**Table of transverse speed of sound, Young's modulus, Poisson's ratio and mean nearest-neighbour distance for crystals of space group Pm-3n**

The table below lists the transverse speed of sound, Young's modulus, Poisson's ratio and mean nearest-neighbour distance of 12 crystals of space group Pm-3n, as calculated with PBEsol in VASP.

| crystal | transverse speed of sound (km/s) | Young's modulus (GPa) | Poisson's ratio | mean nearest-neighbour distance (Å) |
|---|---|---|---|---|
| W | 2.76 | 378.55 | 0.303 | 2.592 |
| Ta3Sb | 2.45 | 239.42 | 0.304 | 2.698 |
| Cr3Si | 4.94 | 416.63 | 0.242 | 2.298 |
| V3Au | 2.70 | 204.06 | 0.340 | 2.475 |
| V3Pt | 3.14 | 277.72 | 0.308 | 2.447 |
| AlMo3 | 3.86 | 331.38 | 0.270 | 2.535 |
| V3Rh | 3.75 | 293.96 | 0.293 | 2.429 |
| Nb3Os | 2.87 | 255.94 | 0.326 | 2.629 |
| V3Sb | 3.35 | 229.51 | 0.300 | 2.509 |
| Zr3Au | 2.49 | 155.47 | 0.300 | 2.805 |
| AlW3 | 3.11 | 384.39 | 0.263 | 2.552 |
| Nb3Sb | 3.13 | 234.05 | 0.293 | 2.694 |

In general, the transverse speed of sound is lower where the mean nearest-neighbour distance is larger. This does not hold for Nb3Sb compared with V3Au. With a larger mean nearest-neighbour distance, 2.694 Å versus 2.475 Å, Nb3Sb nonetheless has a higher transverse speed of sound, 3.13 km/s versus 2.70 km/s. A further exception is found for AlMo3 and V3Pt: AlMo3 has the larger mean nearest-neighbour distance (2.535 Å against 2.447 Å), yet its transverse speed of sound is higher than that of V3Pt (3.86 km/s against 3.14 km/s). In V3Sb 2.509 Å, Nb3Sb 2.694 Å, Ta3Sb 2.698 Å, where one element is exchanged for successive members of the same group, the mean nearest-neighbour distance grows from each compound to the next.